The table lists 15 films with (001) faces. For each one it gives the surface energy, mean nearest-neighbour distance and density of states near the Fermi level. All values were calculated with PBE in CP2K 2026.2.

```
crystal       crystal structure    film  surface energy (J/m²)  mean nearest-neighbour distance (Å)  DOS within 0.2 eV of the Fermi level (states/eV per atom)
Pt(001)                     fcc  13.9 Å                   2.01                               2.7880                                                        2.0
VPt2(001)                  Immm   8.4 Å                   2.27                               2.6951                                                        1.3
ReMo2(001)                 Fmmm   6.6 Å                   2.98                               2.6559                                                        1.2
Zr2Ag(001)               I4/mmm  18.2 Å                   2.28                               3.0233                                                        1.1
TiSi(001)                  Pnma   7.4 Å                   2.44                               2.4647                                                        1.0
SrRuO3(001)                Pnma  11.1 Å                   1.07                               2.0694                                                        1.0
NiIrGe(001)              P4/nmm  12.2 Å                   1.55                               2.4791                                                        1.0
WSiGe(001)                 Cmcm  11.5 Å                   1.93                               2.5688                                                        0.6
TiPdSi2(001)             P2_1/m  13.7 Å                   1.82                               2.4438                                                        0.5
Al2Ni(001)                 Immm  12.0 Å                   1.61                               2.5621                                                        0.5
NiPdSi2(001)             P2_1/m  11.7 Å                   1.69                               2.3372                                                        0.4
NbPS(001)                  Immm  17.8 Å                   1.25                               2.4703                                                        0.4
NbC(001)              rock salt  11.1 Å                   1.48                               2.1831                                                        0.4
PtSi(001)                  Pnma  12.0 Å                   1.53                               2.4227                                                        0.3
HfC(001)              rock salt  16.1 Å                   1.90                               2.2681                                                        0.1
```

Compare the mean nearest-neighbour distance and density of states near the Fermi level columns. Mostly, where the mean nearest-neighbour distance is larger, the density of states near the Fermi level is higher too. Take NbPS(001) and SrRuO3(001). The mean nearest-neighbour distance of NbPS(001) is larger (2.4703 Å vs. 2.0694 Å), but its density of states near the Fermi level is lower (0.4 states/eV per atom vs. 1.0 states/eV per atom). This goes against the trend. SrRuO3(001) has the smallest mean nearest-neighbour distance of all entries. Zr2Ag(001) has the largest mean nearest-neighbour distance.